## Results for point defects in crystals that contain nitrogen: maximum shift of a host atom, defect formation energy and maximum gap near the Fermi level

The table below holds the maximum shift of a host atom, defect formation energy and maximum gap near the Fermi level of 6 point defects in crystals that contain nitrogen. All values were calculated with r2SCAN+D4 in the unnamed code.

```
crystal     crystal structure                                               defect  max. shift of a host atom (Å)  defect formation energy (eV)  max. gap near the Fermi level (eV)
Al4PN3                  P-43m                    N-on-P antisite, cell of 64 atoms                            0.3                         -3.63                               0.388
AlGa3In2N6               P3m1    Al-on-In antisite (site 2 of 2), cell of 36 atoms                            0.2                         -3.58                               1.094
Ga5InN6                  P3m1            N vacancy (site 2 of 6), cell of 47 atoms                            0.2                          1.69                               1.869
In4PN3                  P-43m                     P interstitial, cell of 33 atoms                            1.2                          1.76                               0.340
GaInN2                    R3m  N vacancy (next to 3 Ga and 1 In), cell of 27 atoms                            0.3                          2.97                               1.716
In5BN6                     Cm                    In interstitial, cell of 37 atoms                            2.2                          4.00                               0.319
```

For the 3 crystals that contain gallium, the maximum shift of a host atom averages 0.2 Å. The remaining crystals average 1.2 Å. On the whole, the maximum shift of a host atom falls as the maximum gap near the Fermi level rises, though not in every case. An exception is the N vacancy in GaInN2: its maximum gap near the Fermi level is larger than that of the Al-on-In antisite in AlGa3In2N6 (1.716 eV against 1.094 eV), yet its maximum shift of a host atom is larger (0.3 Å against 0.2 Å). The defects are neutral, and their energies refer to atoms exchanged with the pure elements.